## Poisson's ratio and elastic constant C12 for a set of crystals of three elements

For 6 crystals of three elements, the Poisson's ratio and elastic constant C12 were calculated with PET-OMAD-S, using UPET 0.3.1, and are given in the following table.

| crystal | structure | Poisson's ratio | C12 (GPa) |
|---|---|---|---|
| Sn2SbCl | P-6m2 | 0.38 | 32.0 |
| PtBiSe | P2_13 | 0.34 | 73.6 |
| AlInS3 | P6_3/mmc | 0.34 | 83.0 |
| Zr2HfN3 | P-3m1 | 0.26 | 139.2 |
| Sc2GeS4 | I-4m2 | 0.26 | 37.5 |
| LiCdP | half-Heusler | 0.24 | 37.8 |

For the crystals in the table, the elastic constant C12 does not follow the Poisson's ratio in any evident way. Of all crystals listed, Sn2SbCl has the highest Poisson's ratio (0.38) and LiCdP the lowest (0.24).